The following table contains 8 films that contain nickel. For each, the band gap, electron affinity and ionisation energy were computed with r2SCAN in VASP 6.6.1. The atomic positions and cell parameters were fixed at the result of a preceding relaxation with PBEsol.

| crystal | crystal structure | film | band gap (eV) | electron affinity (eV) | ionisation energy (eV) |
|---|---|---|---|---|---|
| NiP2O6(11-20) | P-31m | 6.7 Å | 2.34 | 5.4 | 7.763 |
| NiS2(110) | Pa-3 | 3.9 Å | 0.19 | 5.4 | 5.577 |
| NiWO4(001) | P2/c | 4.9 Å | 1.90 | 5.3 | 7.227 |
| ZnNiAs2Te2(100) | Pmn2_1 | 4.3 Å | 0.69 | 4.4 | 5.075 |
| NiTeSe(11-20) | P3m1 | 3.7 Å | 0.15 | 4.3 | 4.441 |
| Mg3NiC4(010) | Immm | 8.6 Å | 0.34 | 3.6 | 3.910 |
| LuScNi2Sb2(11-20) | R3m | 4.3 Å | 0.40 | 3.3 | 3.703 |
| LuNiSb(110) | half-Heusler | 4.4 Å | 0.25 | 3.3 | 3.522 |

At the two ends of the range in ionisation energy are LuNiSb(110), with 3.522 eV, and NiP2O6(11-20), with 7.763 eV. There is a general tendency for the electron affinity to be larger in crystals with a higher ionisation energy. The tendency does not hold for NiWO4(001) and NiS2(110): with 7.227 eV the ionisation energy of NiWO4(001) is higher than the 5.577 eV of NiS2(110), while the electron affinity of NiWO4(001), 5.3 eV, is smaller than that of NiS2(110), 5.4 eV.